# Formation energy, elastic constant C12, elastic constant C44 and linear thermal expansion coefficient at 300 K, computed for crystals of three elements

The table below lists formation energy, elastic constant C12, elastic constant C44 and linear thermal expansion coefficient at 300 K for 8 crystals of three elements, all calculated with PET-OMAD-S in UPET.

| crystal | structure | formation energy (eV/atom) | C12 (GPa) | C44 (GPa) | linear thermal expansion at 300 K (×10⁻⁶/K) |
|---|---|---|---|---|---|
| Cd4TeSe3 | P-43m | -0.51 | 42.0 | 20.45 | 3.94 |
| LiInSn | half-Heusler | -0.24 | 30.4 | 22.61 | 20.88 |
| ZnCd2Te3 | I-4m2 | -0.38 | 23.3 | 23.20 | 4.93 |
| GaInAs2 | R3m | -0.23 | 37.4 | 25.12 | 5.26 |
| MgSnAs2 | I-42d | -0.27 | 40.1 | 28.56 | 3.16 |
| TlSbTe2 | R-3m | -0.20 | 19.5 | 30.28 | 25.59 |
| CaPd2P2 | I4/mmm | -0.92 | 63.1 | 58.74 | 14.12 |
| NbAlIr2 | P4/mmm | -0.76 | 121.9 | 137.66 | 8.05 |

A higher formation energy goes, on the whole, with a lower elastic constant C12. Compared with ZnCd2Te3, GaInAs2 has a higher formation energy, -0.23 eV/atom against -0.38 eV/atom. Even so, its elastic constant C12 of 37.4 GPa is higher than that of ZnCd2Te3, 23.3 GPa. TlSbTe2 shows the highest formation energy in the table (-0.20 eV/atom), while CaPd2P2 shows the lowest (-0.92 eV/atom).